# Calculated mean nearest-neighbour distance and minimum optical phonon frequency for crystals that contain oxygen

The table below covers 18 crystals that contain oxygen. Its columns give the mean nearest-neighbour distance and minimum optical phonon frequency. None of these values was measured. They come from PBEsol calculations in VASP. Unlike the other columns, the mean atomic mass depends only on the formula.

| crystal | mean atomic mass (u) | mean nearest-neighbour distance (Å) | min. optical phonon at Γ (cm⁻¹) |
|---|---|---|---|
| LuTaO4 (P2/c) | 69.99 | 1.9665 | 100.0 |
| AlTlO2 (Fd-3m) | 65.84 | 2.1286 | −181.7 |
| ZrSn2PbO6 (Fm-3m) | 63.18 | 2.2376 | −213.3 |
| BaCaHf2O6 (Fm-3m) | 63.04 | 2.2257 | −183.5 |
| CaHfO3 (cubic perovskite) | 53.31 | 2.1993 | −160.3 |
| SnO2 (P4_2/nmc) | 50.24 | 2.0369 | −30.4 |
| WMoO6 (P4cc) | 46.97 | 1.8175 | −183.0 |
| CsLiMoO4 (F-43m) | 42.83 | 2.0289 | −82.0 |
| Ca2HfTiO6 (P4/mmm) | 40.25 | 2.1021 | −184.4 |
| YFeO3 (cubic perovskite) | 38.55 | 2.0159 | −107.1 |
| TaNbV2O10 (P4) | 38.27 | 1.7381 | 21.1 |
| CaZn3O4 (P3m1) | 37.53 | 1.9930 | 47.1 |
| HfSi2GeO8 (Cmm2) | 36.27 | 1.8211 | 63.5 |
| SrTiAl2O6 (P4/mmm) | 28.54 | 1.9604 | −397.8 |
| TiO2 (P6_3/mmc) | 26.62 | 1.8064 | 20.1 |
| YAl3O6 (R3) | 26.58 | 1.9062 | 162.4 |
| MgBe3O4 (Pm) | 14.42 | 1.6678 | 220.6 |
| LiBO2 (P2_1/c) | 12.44 | 1.4992 | 101.0 |

In most cases a larger mean nearest-neighbour distance goes with a lower minimum optical phonon frequency. Take CaHfO3 and SrTiAl2O6. The mean nearest-neighbour distance of CaHfO3 is larger, 2.1993 Å against 1.9604 Å. But its minimum optical phonon frequency is higher, −160.3 cm⁻¹ against −397.8 cm⁻¹. Compare SnO2 with WMoO6 as well. For SnO2, the mean nearest-neighbour distance is larger: 2.0369 Å against 1.8175 Å. The minimum optical phonon frequency of SnO2 is higher all the same, with −30.4 cm⁻¹ against −183.0 cm⁻¹. How should we read a negative phonon frequency? By convention it marks an imaginary frequency. So a negative entry in this table means the structure is unstable in its present form.